**Effective electron mass, effective hole mass, band gap and density of crystals of space group I4_1md**

We ran PBEsol calculations in VASP 6.6.1 for 16 crystals of space group I4_1md. The table shows the resulting effective electron mass, effective hole mass, band gap and density.

| crystal | electron mass (mₑ) | hole mass (mₑ) | band gap (eV) | density (g/cm³) |
|---|---|---|---|---|
| Au2BrCl | 0.169 | 0.37 | 1.5 | 8.1 |
| HfTiO4 | 1.229 | 2.17 | 2.4 | 7.1 |
| Al2TeS2 | 0.367 | 1.72 | 2.6 | 3.3 |
| HfSnO4 | 0.321 | 1.73 | 2.2 | 8.1 |
| TiSiO4 | 1.872 | 1.53 | 1.5 | 4.3 |
| HfSiO4 | 1.295 | 1.71 | 3.3 | 7.4 |
| GeSnO4 | 0.193 | 1.35 | 1.0 | 6.5 |
| Ba2S3 | 0.642 | 1.13 | 1.5 | 4.5 |
| Al2Te3 | 0.364 | 0.37 | 1.6 | 4.2 |
| TaN | 0.441 | 0.17 | 0.5 | 15.2 |
| SnSiO4 | 0.275 | 1.36 | 2.4 | 5.8 |
| SiCO4 | 0.480 | 2.10 | 4.9 | 3.0 |
| HfGeO4 | 0.334 | 1.70 | 2.0 | 8.0 |
| ZrTiO4 | 1.115 | 2.13 | 2.3 | 4.9 |
| ScTaO4 | 0.885 | 2.23 | 3.2 | 6.8 |
| ZrSnO4 | 0.346 | 1.76 | 2.2 | 6.1 |

Crystals with a larger effective hole mass mostly have a larger band gap as well. Compare ZrTiO4 and HfSiO4. ZrTiO4 has a larger effective hole mass (2.13 mₑ, against 1.71 mₑ for HfSiO4), but a smaller band gap (2.3 eV, against 3.3 eV).

A further case is HfSnO4 against SnSiO4. With 1.73 mₑ, HfSnO4's effective hole mass is larger than the 1.36 mₑ of SnSiO4. Even so, HfSnO4's band gap of 2.2 eV is smaller than the 2.4 eV of SnSiO4. With 2.10 mₑ and 2.13 mₑ, SiCO4 and ZrTiO4 are nearly equal in effective hole mass. Their band gap is not: 4.9 eV versus 2.3 eV. Crystals that contain oxygen (11 of them) average 1.80 mₑ in effective hole mass, the rest 0.75 mₑ. The band gaps here come from PBEsol. They are usually smaller than measured values.